Surface energy, ionisation energy, band gap and electron affinity of films that contain silver

Collected here are 11 films that contain silver together with their surface energy, ionisation energy, band gap and electron affinity, as calculated in the unnamed code with PBEsol.

| crystal | crystal structure | film | surface energy (J/m²) | ionisation energy (eV) | band gap (eV) | electron affinity (eV) |
|---|---|---|---|---|---|---|
| KAg2AsO4(100) | I-42m | 11.8 Å | 0.29 | 5.181 | 0.454 | 4.73 |
| TlAgSe(010) | Pnma | 9.2 Å | 0.33 | 4.850 | 1.112 | 3.74 |
| Ag3PSe4(100) | Pmn2_1 | 11.8 Å | 0.28 | 5.104 | 0.762 | 4.34 |
| Ag2O(111) | Pn-3m | 5.4 Å | 0.62 | 5.391 | 0.734 | 4.66 |
| BeAg2SnSe4(100) | I-4 | 8.8 Å | 0.61 | 4.841 | 0.794 | 4.05 |
| Ag2SeO4(001) | Fddd | 12.5 Å | 0.35 | 6.297 | 0.540 | 5.76 |
| AlAgO2(10-10) | P6_3/mmc | 10.0 Å | 1.00 | 5.268 | 1.173 | 4.09 |
| Ba2Ag2BiP(11-20) | P-6m2 | 9.4 Å | 0.65 | 3.616 | 0.541 | 3.08 |
| LiAgCl2(10-10) | R-3m | 6.4 Å | 0.28 | 5.922 | 1.287 | 4.63 |
| Ag2SnTe2Se(010) | Cmc2_1 | 6.7 Å | 0.18 | 5.211 | 0.735 | 4.48 |
| AlAgS2(11-20) | P3m1 | 8.7 Å | 0.45 | 5.835 | 1.422 | 4.41 |

On the whole, the ionisation energy is higher where the electron affinity is larger, although the rule is not strict. Not every pair fits, however. Compared with AlAgS2(11-20), KAg2AsO4(100) has the larger electron affinity, 4.73 eV against 4.41 eV, and still its ionisation energy of 5.181 eV is lower than the 5.835 eV of AlAgS2(11-20).